The table summarizes PBEsol results from the unnamed code for the formation energy and Young's modulus of 17 crystals of two elements.

| crystal | structure | formation energy (eV/atom) | Young's modulus (GPa) |
|---|---|---|---|
| Cu3W4 | P6/mmm | 0.2864 | 182.58 |
| Ge11Sn | P3m1 | 0.0382 | 100.85 |
| Co4W | I4/m | 0.0025 | 324.08 |
| Ta2Nb | CdI2 type | −0.0028 | 168.18 |
| NbRu2 | I4/mmm | −0.0340 | 204.66 |
| CdAs2 | I4_122 | −0.0434 | 52.99 |
| TaW7 | Im-3m | −0.0544 | 394.18 |
| Ni2Mo | Immm | −0.1088 | 282.86 |
| V3Mo5 | Im-3m | −0.1173 | 254.95 |
| Zn3Au | Cu3Au type | −0.1282 | 68.23 |
| TiMo2 | CdI2 type | −0.1345 | 195.60 |
| Rh2W | Cmcm | −0.2395 | 403.63 |
| WC | WC type | −0.2491 | 718.97 |
| ThSn3 | Cu3Au type | −0.5233 | 95.55 |
| InS | Pnnm | −0.5460 | 51.32 |
| IrO2 | I4_1/amd | −0.5810 | 211.91 |
| ThSi | Pnma | −0.7269 | 110.65 |

The highest formation energy in the table belongs to Cu3W4 (0.2864 eV/atom), and the lowest to ThSi (−0.7269 eV/atom). Knowing the formation energy of a crystal here tells us little about its Young's modulus.